## Worked example with crystals of 5 elements and their band gaps

We calculated the band gaps for 7 crystals of 5 elements and collected the results in the table below. The method was LDA, and the program was CP2K 2026.2. All structures had been relaxed with r2SCAN before we ran the calculations described here. Note for beginners: the mean atomic mass was obtained from the chemical formula alone, not from the calculations.

| crystal | structure | mean atomic mass (u) | band gap (eV) |
|---|---|---|---|
| Al2Ga3InSb4As2 | C2 | 84.6 | 0.000 |
| TiZnCu2Se2S2 | Fmm2 | 57.8 | 0.311 |
| K2Na2IClO | I4mm | 43.2 | 1.137 |
| RbCdCO3F | P-6m2 | 39.6 | 1.390 |
| Zn4SiGeSn2N8 | P1 | 44.5 | 1.487 |
| Rb2NaTi2AgO6 | C2 | 41.1 | 2.175 |
| ScZn2Al2InO8 | C2/m | 33.7 | 2.655 |

Next we compared the band gap with the mean atomic mass. Crystals with a larger band gap mostly had a lower mean atomic mass, though not in every case. The trend breaks for Zn4SiGeSn2N8 and K2Na2IClO. Although the band gap of Zn4SiGeSn2N8 is larger (1.487 eV, compared with 1.137 eV for K2Na2IClO), the mean atomic mass of Zn4SiGeSn2N8 is higher (44.5 u, compared with 43.2 u). It was also useful to average by group. For the 4 crystals that contain oxygen, the mean band gap came to 1.839 eV, compared with 0.599 eV for the remaining crystals.

Keep in mind that LDA usually gives band gaps that are smaller than the measured values.